This page lists the gap between filled and empty levels, maximum shift of a host atom, outward shift of the neighbours and defect formation energy of 8 point defects in crystals that contain sulfur. I calculated all values with HSE06 in the unnamed code.

```
crystal      crystal structure                                            defect  gap between filled and empty levels (eV)  max. shift of a host atom (Å)  mean outward shift of neighbours (Å)  defect formation energy (eV)
Ga2SeS2                 I4_1md                      Ga vacancy, cell of 39 atoms                                     1.702                            1.1                                 -0.43                          3.75
Zn7Te4S3                  Imm2         S vacancy (site 1 of 2), cell of 27 atoms                                     1.513                            0.8                                 -0.09                          3.71
Mg3Cd3Te2S4                 Pm        Te vacancy (site 1 of 2), cell of 47 atoms                                     2.006                            0.8                                 -0.23                          2.30
Zn3Cd4SeS6                 R3m         S vacancy (site 6 of 6), cell of 41 atoms                                     1.851                            0.5                                 -0.31                          2.93
BaAl2Se2S2                Cccm                      Se vacancy, cell of 41 atoms                                     2.965                            0.2                                 -0.20                          3.58
Cd2SeS                   I-42d                Se-on-S antisite, cell of 40 atoms                                     1.729                            0.1                                  0.09                          0.05
Pb7TeSeS5                  R3m  Se-on-S antisite (site 3 of 5), cell of 42 atoms                                     0.833                            0.1                                  0.06                         -0.06
La3SO3                     R-3                       S vacancy, cell of 27 atoms                                     0.733                            0.0                                 -0.01                          5.08
```

The largest outward shift of the neighbours in the table belongs to the Se-on-S antisite in Cd2SeS (0.09 Å), the smallest to the Ga vacancy in Ga2SeS2 (-0.43 Å). Where the maximum shift of a host atom is larger, the outward shift of the neighbours is usually smaller. One case against the trend: for the S vacancy in Zn7Te4S3 the maximum shift of a host atom is 0.8 Å and the outward shift of the neighbours is -0.09 Å, for the S vacancy in Zn3Cd4SeS6 the maximum shift of a host atom is 0.5 Å and the outward shift of the neighbours is -0.31 Å. The larger maximum shift of a host atom here comes with the larger outward shift of the neighbours. The defects are neutral, and their energies are for atoms exchanged with the pure elements.